Calculated formation energy and maximum zone-centre phonon frequency without LO shift of crystals of space group Cmmm that contain manganese

Here we look at 7 crystals of space group Cmmm that contain manganese. Their formation energy and maximum zone-centre phonon frequency without LO shift were calculated with PET-OMat-S, using UPET, and are collected in the table. Unlike the other columns, the mean atomic mass comes straight from the formula and not from the calculations.

| crystal | formation energy (eV/atom) | mean atomic mass (u) | max. phonon at Γ, no LO shift (cm⁻¹) |
|---|---|---|---|
| MnPt7 | −0.187 | 178 | 201.0 |
| MnPd7 | −0.137 | 100 | 206.2 |
| MnFeNiPt | −0.135 | 91 | 284.6 |
| MnIr5 | −0.114 | 169 | 222.6 |
| MnNi7 | −0.051 | 58 | 282.9 |
| Ti3Mn | −0.025 | 50 | 251.0 |
| MnCu5 | 0.050 | 62 | 246.8 |

The maximum zone-centre phonon frequency without LO shift ranges from 201.0 cm⁻¹ for MnPt7 up to 284.6 cm⁻¹ for MnFeNiPt. Here the maximum zone-centre phonon frequency without LO shift and the mean atomic mass tend to move in opposite directions. A case that runs against it is MnFeNiPt, whose maximum zone-centre phonon frequency without LO shift of 284.6 cm⁻¹ exceeds the 251.0 cm⁻¹ of Ti3Mn, while its mean atomic mass of 91 u is higher than the value for Ti3Mn, 50 u. Going down the group, the maximum zone-centre phonon frequency without LO shift falls at each step: MnNi7 282.9 cm⁻¹, MnPd7 206.2 cm⁻¹, MnPt7 201.0 cm⁻¹.